Given below are lattice parameter a and density of 10 crystals with the diamond structure, as calculated with PBE using the unnamed code.

```
crystal  a (Å)  density (g/cm³)
Cr        5.09              5.2
Au        6.16             11.2
Ti        5.68              3.5
Sc        6.50              2.1
C         3.57              3.5
Nb        5.91              6.0
W         5.83             12.3
Mo        5.69              6.9
Re        5.65             13.7
Ag        6.22              6.0
```

The density and the lattice parameter a vary independently of each other in this set, as far as can be seen. At 6.50 Å, the lattice parameter a of Sc is the largest in the table. The smallest is that of C, at 3.57 Å.